Crystals of space group Cmmm that contain platinum, computed density and mean nearest-neighbour distance

For 16 crystals of space group Cmmm that contain platinum, the density and mean nearest-neighbour distance were calculated with SevenNet-l3i5 using SevenNet 0.13.0. The results are collected in the following table. The mean atomic mass is derived from the formula alone and does not come from the calculations.

| crystal | density (g/cm³) | mean atomic mass (u) | mean nearest-neighbour distance (Å) |
|---|---|---|---|
| PtIr | 20.873 | 193.7 | 2.72 |
| Fe4Co2NiPt | 10.390 | 74.4 | 2.46 |
| Cu5AgPt2 | 12.386 | 102.0 | 2.63 |
| LaNi2Pt3 | 13.449 | 140.3 | 2.67 |
| Fe3Ni2Pt | 10.868 | 80.0 | 2.51 |
| LaNiPt4 | 14.880 | 163.0 | 2.71 |
| Mn3Zn4Pt | 9.263 | 77.7 | 2.65 |
| Mn2Ni9Pt | 10.097 | 69.4 | 2.48 |
| LaZn2Pt3 | 12.681 | 142.5 | 2.73 |
| Pd2Pt | 14.585 | 136.0 | 2.77 |
| CoNiPdPt | 12.878 | 104.8 | 2.56 |
| MnPt7 | 19.272 | 177.6 | 2.73 |
| PtRuO4 | 8.920 | 60.0 | 1.99 |
| Ni5Pt | 11.526 | 81.4 | 2.50 |
| LaNi4Pt | 10.411 | 94.8 | 2.54 |
| Co3PtSi8 | 6.107 | 49.7 | 2.31 |

The mean nearest-neighbour distance ranges from 1.99 Å for PtRuO4 to 2.77 Å for Pd2Pt. A higher mean atomic mass generally goes together with a larger mean nearest-neighbour distance in this table. Comparing PtIr with Pd2Pt gives a counterexample. The mean atomic mass is higher for PtIr (193.7 u against 136.0 u), while the mean nearest-neighbour distance is smaller (2.72 Å against 2.77 Å). Likewise, LaNi4Pt does not follow the tendency when set beside Mn3Zn4Pt. Its mean atomic mass is higher (94.8 u against 77.7 u for Mn3Zn4Pt), and yet its mean nearest-neighbour distance (2.54 Å) is smaller than that of Mn3Zn4Pt (2.65 Å).